We calculated the mean nearest-neighbour distance, band gap and electron affinity for 11 films with (010) faces with PBEsol in GPAW 26.7.0. The results are given in the table.

| crystal | crystal structure | film | mean nearest-neighbour distance (Å) | band gap (eV) | electron affinity (eV) |
|---|---|---|---|---|---|
| HfSnO4(010) | P2_1/c | 9.6 Å | 2.01 | 2.5 | 5.4 |
| Al6As5P(010) | Cm | 6.0 Å | 2.42 | 0.3 | 5.2 |
| ZnCd3Se2S2(010) | Cm | 10.3 Å | 2.43 | 1.7 | 4.2 |
| AlGa2As3(010) | Cm | 18.1 Å | 2.45 | 0.8 | 4.2 |
| Ga5InAs6(010) | Cm | 12.2 Å | 2.46 | 0.8 | 4.1 |
| Al5InN6(010) | C2/m | 13.3 Å | 1.98 | 0.4 | 4.1 |
| Ge2SnSe3(010) | Cm | 8.0 Å | 2.61 | 0.7 | 4.0 |
| Zn3SeS2(010) | Imm2 | 5.8 Å | 2.29 | 1.9 | 3.7 |
| SrCaSi(010) | Pnma | 9.8 Å | 2.98 | 0.3 | 2.6 |
| ZrO2(010) | P2_1/c | 7.8 Å | 2.01 | 2.1 | 1.5 |
| ScOF(010) | P2_1/c | 7.7 Å | 1.99 | 2.7 | 1.1 |

Sorting the crystals by band gap left their electron affinity values in no recognisable order. The 3 crystals that contain oxygen had a mean electron affinity of 2.7 eV, against 4.0 eV for the rest.